### Computed band gaps for a set of crystals of three elements

Using PBE as implemented in FLEUR, we computed the band gaps of 7 crystals of three elements, and the table shows them side by side. These calculations start from structures that had already been relaxed with PBEsol. The mean atomic mass is not a calculated result. It follows directly from the chemical formula. The band gaps from PBE are usually smaller than the measured ones.

```
crystal           band gap (eV)  mean atomic mass (u)
Sc3AlO6 (R3)               4.43                  25.8
YAlO3 (R32)                4.26                  32.8
YIn3N4 (R-3m)              0.73                  61.2
Cd4Se3S (P-43m)            0.72                  89.8
Fe2Pd3Pt3 (P4mm)           0.00                 127.0
Ta2PtRu (I4/mmm)           0.00                 164.5
FeNiB2 (Imma)              0.00                  34.0
```

Crystals with a larger band gap tend to have a lower mean atomic mass. The rule does not hold for every pair. Cd4Se3S has a larger band gap than FeNiB2 (0.72 eV against 0.00 eV), yet a higher mean atomic mass (89.8 u against 34.0 u).